### Crystals of two elements: density and transverse speed of sound

Listed are 6 crystals of two elements. For each, density and transverse speed of sound were calculated with rev-vdW-DF2, using VASP 6.6.1.

```
crystal    structure  density (g/cm³)  transverse speed of sound (km/s)
RuSe2           Pa-3             8.05                              3.45
InN         wurtzite             6.76                              2.76
InN      zinc blende             6.75                              2.74
TiSe2           Pa-3             5.47                              2.43
PbSe       NiAs type             8.00                              1.70
CuTe       NiAs type             7.72                              1.56
```

There is no evident relation between density and transverse speed of sound among these crystals. For RuSe2 and PbSe, density is nearly the same, 8.05 g/cm³ and 8.00 g/cm³. Transverse speed of sound, at 3.45 km/s and 1.70 km/s, is clearly different. Density: maximum 8.05 g/cm³ for RuSe2, minimum 5.47 g/cm³ for TiSe2.